The table lists 11 zirconium-doped crystals that contain oxygen with their maximum gap near the Fermi level and substitution energy, calculated with r2SCAN in the unnamed plane-wave code.

```
crystal     crystal structure                      defect  max. gap near the Fermi level (eV)  substitution energy (eV)
BiFeO3                    R3c  Zr-doped, cell of 40 atoms                                 1.7                     -4.65
Ba2LaTaO6                 R-3  Zr-doped, cell of 40 atoms                                 4.1                      1.81
Sr3Ti2O7               I4/mmm  Zr-doped, cell of 48 atoms                                 2.4                     -0.10
In2O3                    R-3c  Zr-doped, cell of 30 atoms                                 1.8                     -4.05
ScTaO4                   P2/c  Zr-doped, cell of 24 atoms                                 4.5                      2.01
TiZnO3                    R3c  Zr-doped, cell of 40 atoms                                 3.3                     -0.71
Al2O3                    Pbcn  Zr-doped, cell of 40 atoms                                 5.1                      2.11
TaNO                   P2_1/c  Zr-doped, cell of 24 atoms                                 2.3                      0.57
SrHfTiPbO6               Pmm2  Zr-doped, cell of 40 atoms                                 2.8                      0.28
In2Si2O7                 C2/m  Zr-doped, cell of 44 atoms                                 3.6                     -3.31
Sc3GaO6                   R-3  Zr-doped, cell of 40 atoms                                 4.7                      2.16
```

A larger maximum gap near the Fermi level tends to go with a higher substitution energy, though not in every case. Zr-doped In2Si2O7 and Zr-doped TaNO run against this. Zr-doped In2Si2O7 has the larger maximum gap near the Fermi level (3.6 eV against 2.3 eV), but its substitution energy, -3.31 eV, is lower than the 0.57 eV of Zr-doped TaNO.